Calculations with MACE-MPA-0 in MACE gave the density and volume per atom of the 11 crystals of space group Pm listed here. Mean atomic masses were taken from the composition given by each formula and were not part of the calculated results.

```
crystal       density (g/cm³)  mean atomic mass (u)  volume per atom (Å³)
Zr3Si2GeN8              4.367                  36.8                 13.97
Ti4PtSi3                6.332                  58.9                 15.43
In4Ag3Sn                7.922                 112.7                 23.62
CoNi5Ir2Si8             7.871                  60.1                 12.68
CuAg4AuSn4              8.824                 116.7                 21.96
Al3InN4                 4.405                  31.5                 11.87
HfTi3Si2Ge2             6.809                  65.4                 15.96
Ni2Pt2SiGe3            10.454                  94.2                 14.96
Ni2PtRuSi4              8.123                  65.7                 13.44
ZnCd3S4                 4.474                  66.4                 24.63
Zn2Hg2TeSeS2            6.212                 100.3                 26.82
```

Crystals with a higher mean atomic mass tended to have a larger volume per atom as well. An exception was Ni2PtRuSi4: its mean atomic mass of 65.7 u was higher than the 58.9 u of Ti4PtSi3, yet its volume per atom, 13.44 Å³, was smaller than that of Ti4PtSi3, 15.43 Å³.